I calculated the electron affinity, band gap and ionisation energy of 8 films with (101) faces with HSE06@PBE in GPAW 26.7.0. The results are in the table. Before these calculations, the structures were relaxed with PBE, a different method.

| crystal | crystal structure | film | electron affinity (eV) | band gap (eV) | ionisation energy (eV) |
|---|---|---|---|---|---|
| HfO2(101) | P4_2/nmc | 11.9 Å | 1.994 | 5.99 | 8.0 |
| Bi2SeO2(101) | I4/mmm | 7.5 Å | 2.863 | 2.49 | 5.4 |
| Bi2SO2(101) | I4/mmm | 11.1 Å | 2.902 | 2.52 | 5.4 |
| KInTe2(101) | I4/mcm | 11.4 Å | 3.304 | 1.97 | 5.3 |
| In2CdSe4(101) | I-42m | 10.6 Å | 4.609 | 1.78 | 6.4 |
| ZnIn2Se4(101) | I-42m | 5.2 Å | 4.636 | 2.16 | 6.8 |
| Cs2SnI4Br2(101) | I4/mmm | 20.5 Å | 5.015 | 1.30 | 6.3 |
| SnO2(101) | rutile | 10.8 Å | 6.592 | 1.99 | 8.6 |

The band gap is largest for HfO2(101) (5.99 eV) and smallest for Cs2SnI4Br2(101) (1.30 eV). On the whole, the electron affinity is smaller where the band gap is larger. An exception is ZnIn2Se4(101): its band gap is larger than that of KInTe2(101) (2.16 eV against 1.97 eV), yet its electron affinity is larger (4.636 eV against 3.304 eV). Close in band gap (1.97 eV for KInTe2(101), 1.99 eV for SnO2(101)), the two differ clearly in electron affinity: 3.304 eV and 6.592 eV. The mean band gap is 3.25 eV for the 4 crystals that contain oxygen and 1.80 eV for the remainder.